# Computed effective electron mass, effective hole mass and minimum direct gap of crystals that contain caesium

This file holds effective electron mass, effective hole mass and minimum direct gap for 8 crystals that contain caesium. The values come from PBE calculations run in CP2K. The structures used here come from an earlier relaxation with PBEsol. The column for mean atomic mass is taken from the formula. No calculation was needed for it.

```
crystal       structure  electron mass (mₑ)  hole mass (mₑ)  mean atomic mass (u)  minimum direct gap (eV)
CsLiH2O2             Pm                0.51             1.5                  29.0                    3.058
CsInSe3          P2_1/c                0.46             1.3                  96.9                    1.402
Cs2HfS3          P2_1/m                0.69             1.0                  90.1                    1.526
CsTiCuN2          P-4m2                0.65             0.8                  54.5                    1.083
Cs3Sb             Fm-3m                0.17             0.7                 130.1                    1.147
Cs3Bi7Se12           Cm                0.21             0.3                 127.7                    0.596
Cs2Pb2Br3Cl3       Pmmm                0.19             0.1                 102.6                    1.446
CsRbSn2Cl6       P4/mmm                0.15             0.1                  66.8                    0.654
```

Among these crystals, the effective electron mass of Cs2HfS3 is largest, at 0.69 mₑ. The effective electron mass of CsRbSn2Cl6 is smallest, at 0.15 mₑ. As a rule of thumb, a larger effective electron mass comes with a larger effective hole mass in this table. Some crystals do not follow it.

One exception is Cs2HfS3. It has a larger effective electron mass than CsLiH2O2 (0.69 mₑ against 0.51 mₑ), but its effective hole mass is smaller (1.0 mₑ against 1.5 mₑ). This also happens for CsTiCuN2 and CsInSe3. CsTiCuN2 has a larger effective electron mass than CsInSe3 (0.65 mₑ vs. 0.46 mₑ). Its effective hole mass is still smaller than that of CsInSe3 (0.8 mₑ vs. 1.3 mₑ).